### Crystals that contain lanthanum: mean nearest-neighbour distance and elastic constant C11

We calculated the mean nearest-neighbour distance and elastic constant C11 of 8 crystals that contain lanthanum with MACE-MPA-0, using MACE 0.3.16. The results are shown in the table below. The mean atomic mass is not a result of the calculations. It follows directly from the chemical formula.

```
crystal     structure  mean nearest-neighbour distance (Å)  C11 (GPa)  mean atomic mass (u)
La2GaAgAu4       R-3m                               2.9420         69                155.41
LaTiPb       P6_3/mmc                               3.1060        119                131.33
La4InTe3       I4/mmm                               3.2498        122                131.66
LaAl2BO6          R32                               1.7157        191                 29.97
La2TiPbO6         R-3                               2.1246        217                 62.89
Ba2LaNbO6       Fm-3m                               2.2744        225                 60.25
LaDyRu6B4      P6/mmm                               2.3397        264                 79.26
La2CrNiO6       Fm-3m                               2.0872        274                 48.45
```

Comparing any two crystals in the table, the one with the higher elastic constant C11 will usually have the lower mean atomic mass. This is a general pattern rather than a rule without exceptions. We can see an exception when we compare LaDyRu6B4 with LaAl2BO6. LaDyRu6B4 has the higher elastic constant C11 (264 GPa against 191 GPa), and yet its mean atomic mass of 79.26 u is higher than the 29.97 u of LaAl2BO6. The crystal with the highest elastic constant C11 is La2CrNiO6 (274 GPa), and the one with the lowest elastic constant C11 is La2GaAgAu4 (69 GPa).